This table covers 7 crystals of two elements. For each, it gives the maximum atomic spin moment, density and mean nearest-neighbour distance. We calculated them with PBEsol in VASP.

```
crystal    structure  max. spin moment of an atom (μB)  density (g/cm³)  mean nearest-neighbour distance (Å)
Mn2O3           Ia-3                               3.8              5.1                                1.917
Mn3O4       I4_1/amd                               4.3              4.9                                1.945
Fe5Si3      P6_3/mcm                               1.7              6.9                                2.289
CoNi           Fd-3m                               1.6              9.4                                2.446
CoIr           P-6m2                               1.7             16.6                                2.509
TmAl2    cubic Laves                               1.3              6.3                                2.910
GdBi       rock salt                               6.8              9.8                                3.147
```

In this table, the maximum atomic spin moment of GdBi is the largest, at 6.8 μB. That of TmAl2 is the smallest, at 1.3 μB. We find no clear link between the maximum atomic spin moment and the mean nearest-neighbour distance here.